Listed below are 8 crystals of space group P3m1 together with their formation energy, band gap and effective electron mass. These quantities were computed with LDA, and the calculations were run in VASP.

```
crystal    formation energy (eV/atom)  band gap (eV)  electron mass (mₑ)
TiSi2C3                        −0.121            1.1                 1.1
ScAl2GaN4                      −1.496            2.8                 0.9
Si5GeC6                        −0.151            1.7                 0.5
TiGe3C4                         0.304            1.0                 0.5
Si7SnC8                        −0.059            0.6                 0.4
CdPbSe2                        −0.362            0.7                 0.3
B6Sb5As                         0.346            0.7                 0.3
Mg2AsI                         −0.710            0.7                 0.2
```

The values of the effective electron mass span the interval between 0.2 mₑ, found for Mg2AsI, and 1.1 mₑ, found for TiSi2C3. As a rule, though with some deviations, the crystals whose effective electron mass is larger are also those whose band gap is larger. One deviation concerns Si7SnC8 and Mg2AsI. The effective electron mass is larger for Si7SnC8, at 0.4 mₑ against 0.2 mₑ, but the band gap of Si7SnC8, 0.6 eV, is smaller than that of Mg2AsI, 0.7 eV.

Calculations with LDA ordinarily yield band gaps below the experimental values.